Effective electron mass and mean nearest-neighbour distance across crystals of space group Cc

Calculations with r2SCAN in VASP supplied the effective electron mass and mean nearest-neighbour distance for the 14 crystals of space group Cc listed here. The column for mean atomic mass stands apart from the others, since it is obtained from the formula alone.

```
crystal    electron mass (mₑ)  mean nearest-neighbour distance (Å)  mean atomic mass (u)
In3AsP2                  0.05                               2.5701                 80.22
Ga2InAsP2                0.09                               2.4128                 65.19
Si2Ge3Sn                 0.27                               2.4317                 65.46
MgInSiN3                 0.30                               1.8557                 34.87
SnSeS                    0.32                               2.4571                 76.58
Mg2SiGeO6                0.46                               1.7398                 24.53
Na4FeO3                  0.48                               2.0734                 24.48
HfGeN2O                  0.61                               1.8242                 59.03
SiGeSnS6                 0.63                               2.1949                 45.75
YZnSiN3                  0.64                               1.8608                 37.40
Na4GeO3                  1.62                               2.0663                 26.57
TiGeN2O                  2.16                               1.8012                 32.90
Ca2YNbO6                 3.08                               2.0668                 35.80
TiSiN2O                  6.11                               1.7065                 23.99
```

- Among these crystals, In3AsP2 has the largest mean nearest-neighbour distance, at 2.5701 Å, and TiSiN2O the smallest, at 1.7065 Å.
- Crystals with a higher mean atomic mass tend, on the whole, to have a larger mean nearest-neighbour distance as well.
- One departure from the rule concerns HfGeN2O and Na4FeO3. Although HfGeN2O has the higher mean atomic mass (59.03 u, compared with 24.48 u), its mean nearest-neighbour distance of 1.8242 Å is smaller than the 2.0734 Å of Na4FeO3.